Calculated band gap, formation energy and mean nearest-neighbour distance across crystals that contain titanium

The band gap, formation energy and mean nearest-neighbour distance of 13 crystals that contain titanium fill the table below. None of these numbers is measured. VASP computes them all with LAK.

| crystal | band gap (eV) | formation energy (eV/atom) | mean nearest-neighbour distance (Å) |
|---|---|---|---|
| Ti2NiMo (Heusler) | 0.00 | -0.24 | 2.70 |
| TiNiSi2 (P4/mmm) | 0.00 | -0.37 | 2.60 |
| HfTi4CrN6 (P3m1) | 0.00 | -1.62 | 2.15 |
| Ti3NbMoN5 (I4mm) | 0.00 | -1.33 | 2.14 |
| CaTi2PbO6 (P4/mmm) | 2.45 | -3.04 | 2.11 |
| Hf2TiSnPb4O12 (I4mm) | 3.04 | -2.59 | 2.09 |
| ZrTiSnPb3O9 (Cm) | 3.23 | -2.40 | 2.09 |
| HfTiPb2O6 (P4mm) | 3.00 | -2.81 | 2.06 |
| Ti2SnPb3O9 (Pm) | 2.67 | -2.36 | 2.04 |
| HfTiSn2O6 (Amm2) | 2.23 | -2.67 | 1.98 |
| TiGeO4 (Cmmm) | 1.80 | -2.63 | 1.93 |
| TiGeO4 (F-43m) | 4.83 | -2.49 | 1.77 |
| ZrTiSi2O8 (P-4m2) | 4.54 | -3.19 | 1.66 |

Sort the crystals by band gap, and their mean nearest-neighbour distances mostly run the other way. Compare Hf2TiSnPb4O12 with TiGeO4 (Cmmm). The band gap is larger for Hf2TiSnPb4O12, 3.04 eV against 1.80 eV, and still the mean nearest-neighbour distance of Hf2TiSnPb4O12 is larger: 2.09 Å against 1.93 Å. Compare ZrTiSnPb3O9 with HfTiSn2O6 and the rule fails again. The band gap is larger for ZrTiSnPb3O9, 3.23 eV rather than 2.23 eV. The mean nearest-neighbour distance, however, is larger for ZrTiSnPb3O9: 2.09 Å, where HfTiSn2O6 has 1.98 Å.